**A look at band gap and electron affinity in single layers that contain sulfur**

Calculations with LDA in SIESTA give the band gap and electron affinity of 9 single layers that contain sulfur, collected in the table below. The structures themselves come from an earlier relaxation with PBE.

\begin{tabular}{lrr}
\hline
crystal & band gap (eV) & electron affinity (eV) \\
\hline
InS & 1.623 & 4.864 \\
Ga6Te2SeS3 & 1.653 & 4.112 \\
Bi2Sb2Te2SeS3 & 0.388 & 5.246 \\
Ga3TeS2 & 1.644 & 4.096 \\
Al4Ga2Se3S3 & 1.994 & 3.948 \\
Bi2Sb2SeS5 & 0.680 & 5.638 \\
Al2SeS & 1.919 & 4.037 \\
GaS & 2.272 & 4.081 \\
Al2Ga4Se3S3 & 2.114 & 3.876 \\
\hline
\end{tabular}

Bi2Sb2SeS5 tops the list for electron affinity with 5.638 eV, while Al2Ga4Se3S3 comes last with 3.876 eV. Where the band gap is larger, the electron affinity is mostly smaller. GaS and Al4Ga2Se3S3 go against this tendency. GaS has the larger band gap (2.272 eV against 1.994 eV), yet its electron affinity is larger than that of Al4Ga2Se3S3: 4.081 eV compared with 3.948 eV. The 5 crystals that contain gallium have a mean electron affinity of 4.023 eV, the others one of 4.946 eV.